# Crystals that contain oxygen: effective electron mass and density

For 14 crystals that contain oxygen, the effective electron mass and density given below were calculated with PBEsol using Quantum ESPRESSO.

```
crystal    structure  electron mass (mₑ)  density (g/cm³)
PtPb4O6         R-3c                 0.4             10.4
ZrTiPb2O6     P4/mmm                 0.3              8.2
LaYGa2O6       I-42m                 0.8              6.9
YIn2Cu3O6       C2/m                 0.6              5.9
AlInCu2O4      P-3m1                 0.5              5.9
ZnAlInO4        Imma                 0.3              5.8
Sc2TaNbO8       Immm                 0.9              5.8
Sn4SeSO6         R3m                 0.3              5.6
YCuO2           R-3m                 0.6              5.1
SrTi2GeO6     P4/mmm                 0.6              5.1
MgAl4CdO8      F-43m                 0.3              4.4
Li8Te3O        Pm-3m                 0.4              3.5
MgBe3O4           Pm                 0.5              3.0
Be4SO3          Imma                 0.5              2.7
```

Effective electron mass and density are not clearly related in these crystals.